Calculated formation energy and lattice parameter a of crystals with the half-Heusler structure

For 6 crystals with the half-Heusler structure, the formation energy and lattice parameter a were calculated with r2SCAN, using VASP 6.6.1. The values are collected below. Unlike the other columns, the mean atomic mass comes from the formula, not from the calculations.

```
crystal  mean atomic mass (u)  formation energy (eV/atom)  a (Å)
HfPtSi                  133.9                      -1.133   6.06
HfNiSi                   88.4                      -0.861   5.74
HfPdSi                  104.3                      -0.799   6.03
ZrAlAu                  105.1                      -0.674   6.29
NaAgO                    49.0                      -0.651   5.59
TiAlAu                   90.6                      -0.526   6.07
```

The largest lattice parameter a in the set belongs to ZrAlAu at 6.29 Å, the smallest to NaAgO at 5.59 Å. Sorting by mean atomic mass roughly sorts by lattice parameter a as well, in the same direction. HfPtSi and ZrAlAu go the other way. Although the mean atomic mass of HfPtSi is higher (133.9 u versus 105.1 u), its lattice parameter a of 6.06 Å is smaller than the 6.29 Å found for ZrAlAu. Down the group, the lattice parameter a grows step by step: HfNiSi 5.74 Å, HfPdSi 6.03 Å, HfPtSi 6.06 Å.